For 8 crystals that contain manganese, the net spin moment per atom and band gap on the k-point mesh were calculated with r2SCAN, using VASP 6.6.1. The results are collected in the table that follows. Before these calculations, the structures were relaxed with a different method, PBE+U. Zero stands for any gap under 0.1 eV. It should be kept in mind that such calculations say nothing about whether every one of these crystals can be synthesised. Some are known only as theoretical structures.

```
crystal     structure  net moment per atom (μB)  gap on the k-point mesh (eV)
Mn3TlO4         Fm-3m                       1.5                          0.00
Sr4Mn6WO16      I-4m2                       0.9                          0.00
LiMnSi2O6        C2/c                       0.4                          0.30
MnCuP2O7         P2_1                       0.4                          0.17
Li8MnO6           R-3                       0.2                          2.52
Nb2Mn3O8         C2/c                       0.0                          2.53
Rb2MnSe2O6       R-3m                       0.0                          3.35
VMnAlO4          Imma                       0.0                          0.67
```

Where the net spin moment per atom is larger, the band gap on the k-point mesh is generally smaller. The trend fails for Li8MnO6 against VMnAlO4: Li8MnO6 leads in net spin moment per atom (0.2 μB against 0.0 μB), but its band gap on the k-point mesh is larger (2.52 eV against 0.67 eV).